Each row below is one of 8 crystals of space group P6/mmm, with its volume per atom and density of states near the Fermi level as calculated by SIESTA using AM05.

```json
[
  {"crystal": "HfB2", "volume per atom (Å³)": 9.75, "DOS within 0.2 eV of the Fermi level (states/eV per atom)": 0.10},
  {"crystal": "WSi2", "volume per atom (Å³)": 13.74, "DOS within 0.2 eV of the Fermi level (states/eV per atom)": 0.42},
  {"crystal": "CaCu5", "volume per atom (Å³)": 14.51, "DOS within 0.2 eV of the Fermi level (states/eV per atom)": 0.42},
  {"crystal": "LaCu5", "volume per atom (Å³)": 14.99, "DOS within 0.2 eV of the Fermi level (states/eV per atom)": 0.64},
  {"crystal": "SrCu5", "volume per atom (Å³)": 15.35, "DOS within 0.2 eV of the Fermi level (states/eV per atom)": 0.48},
  {"crystal": "NaAg2", "volume per atom (Å³)": 19.11, "DOS within 0.2 eV of the Fermi level (states/eV per atom)": 0.26},
  {"crystal": "SrAu5", "volume per atom (Å³)": 21.07, "DOS within 0.2 eV of the Fermi level (states/eV per atom)": 0.33},
  {"crystal": "NaIn2", "volume per atom (Å³)": 25.91, "DOS within 0.2 eV of the Fermi level (states/eV per atom)": 0.45}
]
```

The density of states near the Fermi level spans from 0.10 states/eV per atom for HfB2 up to 0.64 states/eV per atom for LaCu5. The volume per atom does not follow the density of states near the Fermi level in any obvious pattern within this set.